The effective hole mass, band gap and mean nearest-neighbour distance of 12 crystals that contain titanium were calculated with rSCAN, using VASP 6.6.1, and are collected in the table.

```
crystal       structure  hole mass (mₑ)  band gap (eV)  mean nearest-neighbour distance (Å)
TiSi2O6            C222            2.07           4.61                                 1.63
HfTiO4             Pmmm            2.14           2.26                                 2.00
TiSi2GeO8          P3m1            1.91           4.92                                 1.66
TiSiC2              R3m            1.37           1.53                                 1.93
BaSrTi2O6          P4mm            1.21           2.19                                 2.09
TiSiC2            P-4m2            1.23           0.79                                 1.94
ZrTiSn2O6          P4mm            0.52           1.78                                 1.99
HfTiPb2O6        P4/mmm            0.46           1.96                                 2.14
ZrTiPb2O6        P4/mmm            0.47           1.97                                 2.14
TiSi2GeO8          Immm            1.47           2.11                                 1.81
TiRuTe     half-Heusler            0.57           1.00                                 2.64
Ti3Si5C8            P-4            1.56           1.31                                 1.92
```

The extremes of effective hole mass are HfTiO4 with 2.14 mₑ and HfTiPb2O6 with 0.46 mₑ. On the whole, the mean nearest-neighbour distance is smaller where the effective hole mass is larger. HfTiO4 and TiSi2GeO8 (Immm) go against this: HfTiO4 has the larger effective hole mass (2.14 mₑ against 1.47 mₑ), yet its mean nearest-neighbour distance is larger (2.00 Å against 1.81 Å). BaSrTi2O6 and ZrTiSn2O6 are a further exception. BaSrTi2O6 has the larger effective hole mass (1.21 mₑ against 0.52 mₑ), yet its mean nearest-neighbour distance of 2.09 Å is larger than that of ZrTiSn2O6, which is 1.99 Å. The 6 crystals that contain silicon have a mean effective hole mass of 1.60 mₑ. The others average 0.90 mₑ.